### The density and electronic permittivity of crystals of space group F-43m

Here we compare 13 crystals of space group F-43m by their density and electronic permittivity. The values are not measured but calculated, with PBE in VASP 6.6.1. Unlike the other columns, the mean atomic mass was not calculated but taken from the formula.

```
crystal     density (g/cm³)  mean atomic mass (u)  electronic relative permittivity
KBH4                   1.19                     9                              2.30
KClO4                  2.07                    23                              2.04
CsRbKScH6              2.55                    31                              3.11
SnSiO4                 2.56                    35                              2.25
RbClO4                 2.58                    31                              2.05
CsClO4                 2.92                    39                              2.09
MgSc2N2F2              3.17                    26                              4.18
HfSnO4                 3.33                    60                              2.29
BaCaYAsO6              5.34                    44                              4.31
CaHfMoO6               5.44                    46                              6.09
SrHfMoO6               5.97                    51                              6.06
BaCaYTaO6              6.01                    54                              4.55
SrTiSnPbO6             7.03                    56                              6.03
```

- Of all the crystals listed, CaHfMoO6 has the highest electronic permittivity (6.09) and KClO4 the lowest (2.04).
- Crystals with a higher electronic permittivity mostly have a higher density as well.
- An exception is KBH4: its electronic permittivity is higher than that of RbClO4 (2.30 against 2.05), yet its density is lower (1.19 g/cm³ against 2.58 g/cm³).